Crystals of space group C2/m that contain oxygen: minimum direct gaps

This entry collects the minimum direct gaps of 19 crystals of space group C2/m that contain oxygen. The values are results of PBEsol calculations performed with FLEUR. The mean atomic mass is not a result of the calculations. It follows directly from the chemical formula.

```
crystal     mean atomic mass (u)  minimum direct gap (eV)
Li3Al2GaO6                  20.0                     5.41
Li2AlGaO4                   21.8                     5.01
Si3GeO8                     23.7                     3.85
LiCuO2                      25.6                     0.70
Sc2O3                       27.6                     3.77
Na2GaCoO4                   29.8                     1.10
Na2CaSnO4                   33.6                     2.09
MgZn2O3                     33.8                     1.75
Mg2CdO3                     34.8                     2.30
AlGaCu2O4                   36.0                     1.55
Ga2O3                       37.5                     2.24
HfTi3O8                     37.5                     1.95
ScInO3                      41.6                     2.95
AlInCu2O4                   41.6                     1.18
Zr2HfTiO8                   44.7                     2.51
Sr2TaAlO6                   47.9                     3.65
HfTiO4                      48.4                     2.98
Ca3PbO4                     48.9                     2.65
Ba2LaNbO6                   60.2                     3.26
```

Comparison of the minimum direct gap with the mean atomic mass reveals no consistent tendency in either direction. At the upper end of the range in minimum direct gap stands Li3Al2GaO6, with 5.41 eV. At the lower end stands LiCuO2, with 0.70 eV.